### Calculated density of states near the Fermi level and work function of films with (11-20) faces

This table collects the calculated density of states near the Fermi level and work function of 11 films with (11-20) faces. The unnamed code serves for all calculations, which use r2SCAN. All calculations use structures that we first relax with PBEsol.

```
crystal           crystal structure    film  DOS within 0.2 eV of the Fermi level (states/eV per atom)  work function (eV)
AlNiCu(11-20)                  P3m1   4.0 Å                                                       0.70                4.45
LaYAl6(11-20)                 P-6m2   6.4 Å                                                       0.69                3.57
Ni2SbAs(11-20)                P-6m2  11.3 Å                                                       0.56                4.84
PdSe(11-20)               NiAs type   7.6 Å                                                       0.55                5.13
Ni2AsP(11-20)                 P-6m2   3.5 Å                                                       0.49                4.92
HfVN2(11-20)                  P-6m2   5.3 Å                                                       0.47                2.73
CoCu2Ag(11-20)                 P3m1   5.2 Å                                                       0.44                4.33
MgMnMo2N4(11-20)              P-3m1   7.1 Å                                                       0.39                4.21
PtTeSe(11-20)                  P3m1  11.8 Å                                                       0.36                5.07
Zr2CN(11-20)                   R-3m   4.9 Å                                                       0.35                3.24
Si5Ge4C(11-20)                  R3m   5.6 Å                                                       0.30                4.85
```

In this set, the density of states near the Fermi level does not follow the work function in any evident way.